## Results: density and longitudinal speed of sound for crystals with the zinc-blende structure

This table holds the density and longitudinal speed of sound of 10 crystals with the zinc-blende structure, calculated with optB88-vdW in CP2K.

| crystal | density (g/cm³) | longitudinal speed of sound (km/s) |
|---|---|---|
| PdTe | 6.79 | 3.15 |
| GaN | 5.84 | 7.21 |
| GaAs | 4.98 | 4.68 |
| SiSn | 4.30 | 4.88 |
| AlSb | 4.07 | 4.67 |
| ZnS | 3.99 | 5.30 |
| SiGe | 3.77 | 6.21 |
| TiC | 3.76 | 7.72 |
| AlN | 3.21 | 10.59 |
| SiC | 3.18 | 12.18 |

I get the highest density for PdTe, at 6.79 g/cm³, and the lowest density for SiC, at 3.18 g/cm³. As a rule in this table, a higher density goes together with a lower longitudinal speed of sound. One pair that does not fit is GaN (density 5.84 g/cm³, longitudinal speed of sound 7.21 km/s) and AlSb (density 4.07 g/cm³, longitudinal speed of sound 4.67 km/s). The density of GaN is higher, and still its longitudinal speed of sound is higher.